Computed outward shift of the neighbours and maximum shift of a host atom of selected point defects in crystals that contain phosphorus

Values of outward shift of the neighbours and maximum shift of a host atom were computed with r2SCAN in VASP for 14 point defects in crystals that contain phosphorus. They are listed below.

| crystal | crystal structure | defect | mean outward shift of neighbours (Å) | max. shift of a host atom (Å) |
|---|---|---|---|---|
| BP | zinc blende | P vacancy, cell of 53 atoms | 0.15 | 0.155 |
| AlIn2SbP2 | Imm2 | In-on-Al antisite, cell of 30 atoms | 0.15 | 0.156 |
| B6AsP5 | Cm | P vacancy (site 4 of 5), cell of 35 atoms | 0.14 | 0.176 |
| GaIn3Sb3P | Amm2 | In-on-Ga antisite, cell of 32 atoms | 0.13 | 0.145 |
| Ga5SbAs2P2 | R3m | Sb-on-As antisite (site 1 of 2), cell of 30 atoms | 0.13 | 0.176 |
| In2SbP | P3m1 | Sb-on-In antisite (next to 1 P and 3 Sb), cell of 36 atoms | 0.13 | 0.335 |
| Mg4PbAs2P2 | P4/mmm | Pb-on-As antisite (8-fold site), cell of 36 atoms | 0.10 | 0.477 |
| K2PO3F | Pnma | K vacancy (8-fold site), cell of 27 atoms | 0.08 | 0.181 |
| Y2PCl3 | P4/mmm | Y vacancy, cell of 23 atoms | 0.07 | 0.109 |
| Al5As3P2 | R3m | As-on-P antisite (site 1 of 2), cell of 40 atoms | 0.05 | 0.068 |
| Sc3Al3Ga2P8 | Cmm2 | Ga-on-P antisite (next to 2 Al, 1 Ga and 1 Sc), cell of 32 atoms | 0.00 | 0.444 |
| AlIn4As4P | Cm | Al-on-In antisite (site 2 of 4), cell of 30 atoms | -0.15 | 0.148 |
| ZnGeP2 | P-4m2 | Zn vacancy, cell of 31 atoms | -0.19 | 0.220 |
| In3SbAsP | Pm | As vacancy (site 2 of 2), cell of 23 atoms | -0.20 | 0.771 |

A clear trend of the outward shift of the neighbours with the maximum shift of a host atom is not found for these crystals.